The table below lists the basal-plane Drude plasma energy and basal-plane phonon-limited resistivity at 300 K of 8 crystals of space group P4/nmm, calculated with PBEsol in the unnamed plane-wave code. The mean atomic mass in the table is not a calculated result but follows directly from the chemical formula.

```
crystal  basal-plane Drude plasma energy (eV)  basal-plane phonon-limited resistivity at 300 K (μΩ cm)  mean atomic mass (u)
PdRu                                     8.00                                                        7                103.75
PtRu                                     8.22                                                        7                148.07
NiRu                                     7.39                                                        9                 79.88
TaSiGe                                   5.91                                                        9                 93.89
AuPt                                     6.26                                                       10                196.03
TiCd                                     4.55                                                       21                 80.14
ScHfSn                                   3.48                                                       32                114.05
LaRuC                                    3.49                                                       72                 84.00
```

The highest basal-plane Drude plasma energy in the table belongs to PtRu, at 8.22 eV, and the lowest to ScHfSn, at 3.48 eV. There is a broad tendency for a higher basal-plane phonon-limited resistivity at 300 K to go with a lower basal-plane Drude plasma energy. Compare AuPt with TaSiGe: the former has the higher basal-plane phonon-limited resistivity at 300 K, at 10 μΩ cm against 9 μΩ cm, but its basal-plane Drude plasma energy of 6.26 eV is higher than the 5.91 eV of TaSiGe. The basal-plane Drude plasma energy increases at each step along NiRu 7.39 eV, PdRu 8.00 eV, PtRu 8.22 eV, in which a single element is replaced by the next one down its group.